The change in volume per atom and distance to the site's neighbours of 13 point defects in crystals that contain titanium were determined by PBE+D3(BJ) calculations in VASP and are presented below.

```
crystal      crystal structure                                             defect  change in volume (%)  mean distance to neighbours (Å)
Ti2Sn2Te3S5                 Pm                                             10% Cl                 2.081                           2.7243
TiSnS4                   P-3m1                         Ta-doped, cell of 24 atoms                −0.059                           2.4717
TiIN                      Pmmn                         Br-doped, cell of 24 atoms                −1.054                           2.6243
ZrTiS4                   P-3m1     25% As, +1% biaxial strain in the (0001) plane                −0.233                           2.6335
TiSeS                    P-6m2                         Sb-doped, cell of 24 atoms                 2.053                           2.5691
TiPb2S6                  P-3m1                                            16.7% N                −9.157                           2.3107
Hf2TiSe3S3                P3m1                                            8.33% P                −1.049                           2.5531
ZrTi2SnS8                 C2/m                                           12.5% Cl                 1.658                           2.6757
TiMoTeS3                  P3m1                                           16.7% Sb                 3.182                           2.8597
Hf4TiSe10                 C2/m                                           12.5% Bi                 1.629                           2.8537
HfTiSn2S8                 P3m1                         Ga-doped, cell of 36 atoms                −2.700                           2.4679
TiS3                    P2_1/m                                           12.5% Sc                 1.479                           2.6054
TiSnTeS3                  P3m1  8.33% P, −0.5% biaxial strain in the (0001) plane                −0.996                           2.5527
```

The distance to the site's neighbours generally follows the change in volume per atom, being larger in crystals whose change in volume per atom is larger. One departure from the trend concerns Ta-doped TiSnS4 and Br-doped TiIN: the change in volume per atom of Ta-doped TiSnS4 is larger (−0.059 % versus −1.054 %), yet its distance to the site's neighbours (2.4717 Å) is smaller than that of Br-doped TiIN (2.6243 Å). Among the crystals considered, TiMoTeS3 with 16.7% Sb has the largest distance to the site's neighbours (2.8597 Å), while TiPb2S6 with 16.7% N has the smallest (2.3107 Å).